## Calculated volume per atom and band gap of crystals of space group P6_3/mmc that contain hydrogen

Calculations with PBEsol in GPAW 26.7.0 provided the volume per atom and band gap of 6 crystals of space group P6_3/mmc that contain hydrogen, which are listed in the table below.

\begin{tabular}{lrr}
\hline
crystal & volume per atom (Å³) & band gap (eV) \\
\hline
Mg3ReH7 & 9.560 & 2.6 \\
Ba3ReH7 & 17.807 & 0.3 \\
Ca3ReH7 & 12.613 & 1.3 \\
NaH & 16.219 & 3.1 \\
Sr3ReH7 & 14.963 & 0.8 \\
SrReH9 & 8.748 & 3.4 \\
\hline
\end{tabular}

With 17.807 Å³, the volume per atom of Ba3ReH7 is the largest in the table. That of SrReH9, 8.748 Å³, is the smallest. For most pairs of crystals, the one with the larger band gap has the smaller volume per atom. One counterexample is NaH, whose band gap of 3.1 eV is larger than that of Ca3ReH7 (1.3 eV). Its volume per atom of 16.219 Å³ is nevertheless larger than the 12.613 Å³ found for Ca3ReH7. Along Mg3ReH7 9.560 Å³, Ca3ReH7 12.613 Å³, Sr3ReH7 14.963 Å³, Ba3ReH7 17.807 Å³, where only one element changes down its group, the volume per atom increases throughout.